## Computed densities of states near the Fermi level for crystals that contain silicon

Using Quantum ESPRESSO at the PW91 level, I obtained the densities of states near the Fermi level of 9 crystals that contain silicon, as listed below. The structures used here had already been relaxed with PBE. The mean atomic mass is not a result of my calculations. It follows directly from the formula.

```
crystal  structure  mean atomic mass (u)  DOS within 0.2 eV of the Fermi level (states/eV per atom)
TiCoSi       P-62m                    45                                                       0.76
VSi2        P6_422                    36                                                       0.59
HfTiSi2       Cmmm                    71                                                       0.53
NbSiC2      P6_3mc                    36                                                       0.44
NbSi2       P6_422                    50                                                       0.39
SiGe     NiAs type                    50                                                       0.37
TaSi2       P6_422                    79                                                       0.36
HfSi2       P6_422                    78                                                       0.36
PtIrSi2     P2_1/m                   111                                                       0.14
```

The mean atomic mass and the density of states near the Fermi level tend to move in opposite directions: where the mean atomic mass is higher, the density of states near the Fermi level is mostly lower. The tendency does not hold for TiCoSi and NbSiC2: although the mean atomic mass of TiCoSi (45 u) is higher than that of NbSiC2 (36 u), the density of states near the Fermi level of TiCoSi (0.76 states/eV per atom) is higher than that of NbSiC2 (0.44 states/eV per atom). Down the group, the density of states near the Fermi level drops at every step: VSi2 0.59 states/eV per atom, NbSi2 0.39 states/eV per atom, TaSi2 0.36 states/eV per atom.